## Computed density and volume per atom of selected crystals of two elements

We calculated the density and volume per atom of 10 crystals of two elements with SevenNet-l3i5, using SevenNet. The results are collected in the table. One column, the mean atomic mass, comes from the formula rather than from the calculations.

\begin{tabular}{lrrrr}
\hline
crystal & structure & density (g/cm³) & volume per atom (Å³) & mean atomic mass (u) \\
\hline
MgSi & P-1 & 2.300 & 18.911 & 26.2 \\
CeAl4 & I4/mmm & 4.048 & 20.350 & 49.6 \\
NbO2 & rutile & 5.651 & 12.234 & 41.6 \\
W4Mo & Fmmm & 17.109 & 16.137 & 166.3 \\
Ag2F & CdI2 type & 8.306 & 15.643 & 78.2 \\
Ca3Hg2 & P4/mbm & 5.603 & 30.905 & 104.3 \\
LiSi & Fd-3m & 1.917 & 15.174 & 17.5 \\
Ni2P & antifluorite & 6.783 & 12.107 & 49.5 \\
SnC & wurtzite & 6.681 & 16.244 & 65.4 \\
SiO2 & I-4m2 & 1.556 & 21.375 & 20.0 \\
\hline
\end{tabular}

- Of the crystals in the table, W4Mo has the highest density (17.109 g/cm³) and SiO2 the lowest (1.556 g/cm³).
- There is a tendency for the mean atomic mass to be higher when the density is higher.
- Compare Ni2P with Ca3Hg2. The density of Ni2P is higher (6.783 g/cm³ against 5.603 g/cm³), while its mean atomic mass is lower (49.5 u against 104.3 u), contrary to the tendency.
- Although the atoms of Ca3Hg2 are heavier than those of Ni2P, Ca3Hg2 is the less dense crystal. This is explained by the space its atoms occupy: the volume per atom is 30.905 Å³ for Ca3Hg2 and 12.107 Å³ for Ni2P. Since density is mean atomic mass over volume per atom, the larger volume outweighs the heavier atoms.
- We also find the tendency broken for NbO2 relative to CeAl4. Even though the density of NbO2 is higher (5.651 g/cm³, against 4.048 g/cm³ for CeAl4), the computed mean atomic mass of NbO2, 41.6 u, is lower than the 49.6 u obtained for CeAl4.
- CeAl4 has the heavier atoms and still the lower density. The volume per atom explains this fully: 20.350 Å³ for CeAl4, against 12.234 Å³ for NbO2. With density given by mean atomic mass over volume per atom, the volume difference wins.
- If we separate the 3 crystals that contain silicon from the rest, their mean density is 1.924 g/cm³, against 7.740 g/cm³ for the rest.
- Although NbO2 and Ca3Hg2 agree closely in density (5.651 g/cm³, 5.603 g/cm³), they differ clearly in mean atomic mass (41.6 u, 104.3 u).